## Elastic constant C44 and minimum optical phonon frequency of crystals of space group P-3m1, calculated values

Calculated elastic constant C44 and minimum optical phonon frequency of 8 crystals of space group P-3m1 are collected in the table. All values were obtained with SevenNet-l3i5 in SevenNet.

| crystal | C44 (GPa) | min. optical phonon at Γ (cm⁻¹) |
|---|---|---|
| ZnCu2SiO4 | 16.6 | 41 |
| Zn2Fe3Au | 18.4 | 67 |
| GaInCu2O4 | 26.8 | 47 |
| TiTa2Co9 | 62.4 | 69 |
| La2YAl3O9 | 66.5 | -162 |
| MnFe2Ni9 | 69.2 | 102 |
| Hf8Al4CN3 | 70.4 | 29 |
| Al2GaInO6 | 109.9 | 95 |

Values of the minimum optical phonon frequency lie between -162 cm⁻¹, for La2YAl3O9, and 102 cm⁻¹, for MnFe2Ni9. No systematic trend connects the elastic constant C44 with the minimum optical phonon frequency in the table. In the table, imaginary phonon frequencies are listed as negative values. Their presence shows that the structure is unstable in the given form. These calculations do not establish that every listed crystal can be made. Some are known only on paper.